The table below lists the change in volume per atom, substitution energy and distance to the site's neighbours of 8 tin-doped crystals, all calculated with r2SCAN in VASP.

| crystal | crystal structure | defect | change in volume (%) | substitution energy (eV) | mean distance to neighbours (Å) |
|---|---|---|---|---|---|
| Ta2NbC3 | P-3m1 | Sn-doped, cell of 24 atoms | 1.402 | 5.813 | 2.27 |
| Rh2As | antifluorite | Sn-doped, cell of 24 atoms | 2.284 | 1.162 | 2.59 |
| Ba2ZrHfO6 | P4/mmm | Sn-doped, cell of 40 atoms | −0.260 | 6.051 | 2.08 |
| CaSi2 | R-3m | Sn-doped, cell of 24 atoms | 3.086 | 0.522 | 2.56 |
| Ta2O5 | Cmmm | Sn-doped, cell of 28 atoms | 1.087 | 6.719 | 2.05 |
| WP2 | Cmc2_1 | Sn-doped, cell of 36 atoms | 1.833 | 2.194 | 2.40 |
| PtS | P4_2/mmc | Sn-doped, cell of 32 atoms | 2.149 | 3.168 | 2.52 |
| NaAlSi | P4/nmm | Sn-doped, cell of 24 atoms | 3.073 | 1.152 | 2.68 |

The change in volume per atom ranges from −0.260 % for Sn-doped Ba2ZrHfO6 up to 3.086 % for Sn-doped CaSi2. On the whole, the substitution energy falls as the change in volume per atom rises: where the change in volume per atom is larger, the substitution energy is usually lower. Contrary to this tendency, Sn-doped Ta2O5 has a larger change in volume per atom than Sn-doped Ba2ZrHfO6 (1.087 % against −0.260 %), while its substitution energy is higher (6.719 eV against 6.051 eV). Each defect is neutral, and its energy is given relative to atoms exchanged with the pure elements.